# Table of mean nearest-neighbour distance and density for crystals that contain arsenic

Included here are 17 crystals that contain arsenic, each with its mean nearest-neighbour distance and density. The calculations were carried out in VASP 6.6.1 at the PBEsol level.

```
crystal              mean nearest-neighbour distance (Å)  density (g/cm³)
As2O5 (Cmmm)                                       1.797            4.952
Al2Ga3SbAs4 (R3m)                                  2.470            4.748
AlGa2InAs2N2 (P3m1)                                2.150            5.415
AlIn2AsN2 (P3m1)                                   2.124            5.847
In4AsN3 (P3m1)                                     2.218            6.609
Sr3CaAs2H2 (Fmmm)                                  2.629            3.848
Al2Ga2AsPN2 (P1)                                   2.052            4.313
LiCoAs (P4/nmm)                                    2.431            5.657
AlIn6As2P5 (I4mm)                                  2.625            5.853
TaNbAsN (Cm)                                       2.337           10.950
Al3Ga4BAs4N4 (P3m1)                                1.957            4.848
TaNb3As2P2 (Pmm2)                                  2.547            8.536
GaIn3As3N (Pmm2)                                   2.415            5.856
Ga5SbAs6 (P31m)                                    2.470            5.253
AlAs2N3 (Cm)                                       1.889            4.667
In8SbAs6P (Pmm2)                                   2.624            5.512
ZnBePb2As4 (I-4)                                   2.396            6.644
```

Of the crystals listed, Sr3CaAs2H2 has the lowest density (3.848 g/cm³) and TaNbAsN the highest (10.950 g/cm³). There is no discernible trend connecting density with mean nearest-neighbour distance in this set. Although their density is almost identical, 5.415 g/cm³ for AlGa2InAs2N2 and 5.512 g/cm³ for In8SbAs6P, the two differ markedly in mean nearest-neighbour distance: 2.150 Å against 2.624 Å.